The table lists the densities of states near the Fermi level of 9 crystals that contain molybdenum, calculated with LDA in SIESTA. Relaxation of the structures was done first, with PBE. No calculation lies behind the mean atomic mass. The formula fixes it.

| crystal | structure | mean atomic mass (u) | DOS within 0.2 eV of the Fermi level (states/eV per atom) |
|---|---|---|---|
| WMoN2 | P6_3/mmc | 76.95 | 0.36 |
| TaW2MoP4 | Pmm2 | 96.06 | 0.40 |
| TaWMoP3 | Cm | 92.28 | 0.50 |
| NbMoO4 | Cmmm | 42.14 | 0.57 |
| VPt4Mo | C2/m | 154.54 | 0.65 |
| MoSi | P2_13 | 62.02 | 0.69 |
| Al5Mo3 | P4/mmm | 52.84 | 0.73 |
| Ru4WMo3 | P-6m2 | 109.50 | 0.90 |
| NiRhMo6 | Pm-3 | 92.16 | 1.25 |

Knowing the mean atomic mass of a crystal in this table says little about its density of states near the Fermi level.